This table holds calculated mean nearest-neighbour distance and density for 10 crystals that contain aluminium. The method is LDA, and the program is SIESTA 5.4.2. The mean atomic mass is read off the formula. It is not an output of the calculations.

| crystal | structure | mean atomic mass (u) | mean nearest-neighbour distance (Å) | density (g/cm³) |
|---|---|---|---|---|
| Al3BN4 | Cmc2_1 | 18 | 1.7189 | 3.41 |
| AlAs | wurtzite | 51 | 2.4472 | 3.74 |
| Al3In | I4/mmm | 49 | 2.9072 | 4.51 |
| Al2HgSe2 | R-3m | 82 | 2.6904 | 5.30 |
| Al2Ru | antifluorite | 52 | 2.4967 | 5.37 |
| Ga3AlN4 | Pmc2_1 | 37 | 1.9046 | 5.55 |
| InAlN2 | Pmn2_1 | 42 | 1.9361 | 5.64 |
| Al2PbO4 | Ama2 | 46 | 1.8377 | 5.66 |
| Ti3Al2Mo3C4 | P-3m1 | 44 | 2.1973 | 6.20 |
| AlNi2 | I4/mmm | 48 | 2.4035 | 7.34 |

The mean nearest-neighbour distance ranges from 1.7189 Å for Al3BN4 up to 2.9072 Å for Al3In. Crystals with a higher mean atomic mass mostly have a larger mean nearest-neighbour distance too. Al2Ru and Al3In go against this. Al2Ru has the higher mean atomic mass, 52 u to 49 u, while its mean nearest-neighbour distance of 2.4967 Å is smaller than the 2.9072 Å of Al3In.